**Calculated volume per atom and minimum direct gap of crystals that contain boron**

Listed below are 7 crystals that contain boron. For each, the volume per atom and minimum direct gap were calculated with r2SCAN, using VASP.

```
crystal    structure  volume per atom (Å³)  minimum direct gap (eV)
Al2GaBSb4         Cm                26.332                      0.4
Ga5BAs6         P3m1                21.282                      0.2
Al2BP3          Imm2                17.286                      1.5
B5Sb2AsP2        R3m                14.614                      1.5
In5BN6          P31m                13.495                      0.4
YScB2O6          R-3                10.927                      5.2
NaZnBO3         C2/c                10.032                      3.8
```

A larger minimum direct gap tends to go with a smaller volume per atom. The rule does not hold for every pair. Al2BP3 and In5BN6 form an exception. The minimum direct gap of Al2BP3 is 1.5 eV, against 0.4 eV for In5BN6. The volume per atom of Al2BP3 is 17.286 Å³, which is larger than the 13.495 Å³ of In5BN6. The largest volume per atom in the table belongs to Al2GaBSb4, at 26.332 Å³. The smallest belongs to NaZnBO3, at 10.032 Å³.